The table below contains 9 crystals with the rock-salt structure, together with their Fermi velocity and mean nearest-neighbour distance as calculated in VASP with OFR2.

| crystal | mean Fermi velocity (×10⁵ m/s) | mean nearest-neighbour distance (Å) |
|---|---|---|
| BiTe | 11.7 | 3.1993 |
| TaN | 9.8 | 2.1969 |
| GaP | 8.1 | 2.5506 |
| CdSe | 3.6 | 2.8203 |
| GaAs | 9.2 | 2.6474 |
| GaSb | 11.3 | 2.8436 |
| HgS | 5.3 | 2.7449 |
| BeTe | 6.5 | 2.6683 |
| HgSe | 6.2 | 2.8469 |

No clear connection between the mean nearest-neighbour distance and the Fermi velocity can be seen among these crystals. Although the mean nearest-neighbour distance of GaSb (2.8436 Å) is close to that of HgSe (2.8469 Å), their Fermi velocity differs clearly: 11.3 ×10⁵ m/s against 6.2 ×10⁵ m/s. For GaP 8.1 ×10⁵ m/s, GaAs 9.2 ×10⁵ m/s, GaSb 11.3 ×10⁵ m/s, where one element is replaced by the next one down its group, the Fermi velocity increases at each step. The Fermi velocity ranges from 3.6 ×10⁵ m/s for CdSe to 11.7 ×10⁵ m/s for BiTe.